Elastic constant C11, volume per atom and shear modulus calculated for crystals of space group P-3m1

We report here the elastic constant C11, volume per atom and shear modulus of 14 crystals of space group P-3m1, as calculated at the SevenNet-l3i5 level in SevenNet 0.13.0.

```
crystal      C11 (GPa)  volume per atom (Å³)  shear modulus (GPa)
AlInCu2Se4          59                24.776                   13
AlInCu2S4           76                21.126                   16
Cr3NiPb4            63                23.052                   17
Eu3Te2S             57                32.189                   21
AlInCu2O4          188                12.150                   48
AlGaAg2O4          237                11.956                   48
Al3Ni2Ru           256                12.530                   49
Gd8SeS3O8          174                17.609                   51
CrMo3N4            472                 9.927                   55
CaAl2C2            270                13.235                   90
Hf3Mo3Si2C4        322                13.241                   90
Zr3Mo3Si2C4        309                13.472                   91
ZrWN2              471                11.438                  108
Hf2AlC3            406                11.866                  118
```

Crystals with a higher shear modulus generally have a higher elastic constant C11 as well. Zr3Mo3Si2C4 and CrMo3N4 depart from this pattern: with 91 GPa against 55 GPa, Zr3Mo3Si2C4 has the higher shear modulus, yet its elastic constant C11 of 309 GPa is lower than the 472 GPa found for CrMo3N4.